We calculate the volume per atom and density of 8 crystals of space group Cm with r2SCAN, using GPAW, and collect the results in the table below. The formula alone fixes the mean atomic mass, so this column does not come from the calculations.

```
crystal,mean atomic mass (u),volume per atom (Å³),density (g/cm³)
Ge2BiSbTe5,123.78,32.601,6.30
HfTaC2,95.87,11.753,13.54
Si3Sn5,84.73,28.993,4.85
NiPd7B4,70.57,12.373,9.47
Al5Ni2CuPtIr,70.31,14.056,8.31
LiPSe2,48.96,20.744,3.92
Si3Ge,39.22,21.674,3.00
Zr2Si2SO7,31.89,12.367,4.28
```

In general, a higher density goes with a higher mean atomic mass in this table. NiPd7B4 and Ge2BiSbTe5 go against the tendency. The density of NiPd7B4 is higher (9.47 g/cm³, compared with 6.30 g/cm³), and still its mean atomic mass is lower: 70.57 u compared with 123.78 u. Although the atoms of Ge2BiSbTe5 are heavier, it is the less dense of the two, because they take up more room: 32.601 Å³ per atom against 12.373 Å³ for NiPd7B4.